For this exercise we calculated the band gap, ionisation energy and electron affinity of 17 films with (010) faces with PBE, using VASP, and collected the results in the table. The crystal structures had been relaxed with PBEsol before these calculations.

\begin{tabular}{lrrrrr}
\hline
crystal & crystal structure & film & band gap (eV) & ionisation energy (eV) & electron affinity (eV) \\
\hline
SnSiO4(010) & Cmmm & 16.1 Å & 1.487 & 7.087 & 5.6 \\
Mg5Se2S3(010) & Cm & 8.2 Å & 3.026 & 6.283 & 3.3 \\
Ge5Te4S(010) & Cm & 4.1 Å & 0.551 & 4.506 & 4.0 \\
Pb2TeS(010) & C2/m & 4.4 Å & 1.512 & 4.773 & 3.3 \\
LiAuTe4(010) & P2/c & 13.1 Å & 0.516 & 4.173 & 3.7 \\
AlHO2(010) & Pnma & 5.7 Å & 4.434 & 7.196 & 2.8 \\
Al5InAs6(010) & Cm & 12.2 Å & 0.980 & 5.259 & 4.3 \\
ScAlN2(010) & C2/m & 7.6 Å & 0.703 & 3.803 & 3.1 \\
SiGeO4(010) & Pmn2\_1 & 17.3 Å & 3.067 & 8.294 & 5.2 \\
PdSeS(010) & P2\_1/c & 5.8 Å & 0.535 & 5.153 & 4.6 \\
GeSnO4(010) & Cmmm & 13.1 Å & 0.995 & 7.401 & 6.4 \\
NaLiS2(010) & C2/m & 9.2 Å & 1.364 & 4.878 & 3.5 \\
SiGe(010) & Ama2 & 11.1 Å, H-capped & 1.090 & 4.764 & 3.7 \\
CaC2(010) & C2/c & 4.1 Å & 3.366 & 5.835 & 2.5 \\
Al2SiGeO7(010) & Cm & 3.9 Å & 1.172 & 5.686 & 4.5 \\
NbGaO4(010) & Cmmm & 13.4 Å & 1.924 & 7.184 & 5.3 \\
SiO2(010) & Pna2\_1 & 14.1 Å & 3.830 & 8.007 & 4.2 \\
\hline
\end{tabular}

Crystals with a higher ionisation energy mostly have a larger band gap as well, although this is a tendency rather than a strict rule. The tendency does not hold for GeSnO4(010) and Pb2TeS(010). The ionisation energy of GeSnO4(010) is higher, 7.401 eV against 4.773 eV, but its band gap, 0.995 eV, is smaller than that of Pb2TeS(010), 1.512 eV. Of the crystals in the table, AlHO2(010) has the largest band gap, 4.434 eV, and LiAuTe4(010) has the smallest, 0.516 eV.